Calculated distance to the site's neighbours, change in volume per atom and substitution energy of tungsten-doped crystals

For 8 tungsten-doped crystals, we calculated the distance to the site's neighbours, change in volume per atom and substitution energy with PBE, using the unnamed code, and the results are collected in the table below.

| crystal | crystal structure | defect | mean distance to neighbours (Å) | change in volume (%) | substitution energy (eV) |
|---|---|---|---|---|---|
| GaN | wurtzite | W-doped, +0.75% biaxial strain in the (0001) plane, cell of 36 atoms | 2.0039 | 1.073 | 4.07 |
| HfMoSi2C4 | P3m1 | W-doped, cell of 32 atoms | 2.0334 | 0.067 | 0.00 |
| Ti6TaVC4 | Cm | W-doped, cell of 24 atoms | 2.1004 | -0.920 | 0.91 |
| Ta2Nb3C5 | R-3m | W-doped, cell of 40 atoms | 2.2217 | -0.346 | 1.66 |
| Ta2NbC3 | P-3m1 | W-doped, cell of 24 atoms | 2.2232 | -0.678 | 1.63 |
| Zr2Hf2N3 | R3m | W-doped, cell of 28 atoms | 2.2434 | -0.777 | 3.59 |
| Nb6AsP5 | C2 | W-doped, cell of 60 atoms | 2.5243 | -0.397 | 1.08 |
| Lu8Te | P-62m | W-doped, cell of 27 atoms | 3.4321 | -2.409 | 2.27 |

In general, the distance to the site's neighbours is smaller where the change in volume per atom is larger, although the trend is not strict. An exception is W-doped Nb6AsP5: its change in volume per atom is larger than that of W-doped Ti6TaVC4 (-0.397 % against -0.920 %), yet its distance to the site's neighbours is larger (2.5243 Å against 2.1004 Å). Of all the entries, W-doped Lu8Te reaches the largest distance to the site's neighbours, 3.4321 Å, whereas W-doped GaN shows the smallest, 2.0039 Å. Energies of the neutral defects are given relative to the pure elements, with which atoms are exchanged.